## Density, mean nearest-neighbour distance and maximum atomic spin moment of crystals that contain antimony

Each row holds one of 6 crystals that contain antimony, with its density, mean nearest-neighbour distance and maximum atomic spin moment as calculated by PBE in Quantum ESPRESSO.

| crystal | structure | density (g/cm³) | mean nearest-neighbour distance (Å) | max. spin moment of an atom (μB) |
|---|---|---|---|---|
| Mn2FeCuSb2 | R3m | 7.44 | 2.54 | 3.663 |
| Ba2Mn2BiSb3 | I4mm | 6.40 | 3.07 | 3.857 |
| Li3V2SbO6 | C2/m | 4.50 | 2.05 | 1.599 |
| VAlSb | P3_112 | 6.47 | 2.75 | 0.444 |
| MnCu3Sb2 | P4mm | 7.91 | 2.65 | 3.636 |
| TaReSb2O8 | I-4 | 7.73 | 1.96 | 0.259 |

Knowing the density of a crystal here tells little about its maximum atomic spin moment. MnCu3Sb2 has the highest density in the table, at 7.91 g/cm³, and Li3V2SbO6 has the lowest, at 4.50 g/cm³. The density hardly separates Ba2Mn2BiSb3 (6.40 g/cm³) from VAlSb (6.47 g/cm³), yet their maximum atomic spin moments differ clearly, at 3.857 μB and 0.444 μB. As a rule, PBE slightly overestimates volumes, so the densities it gives are slightly too low.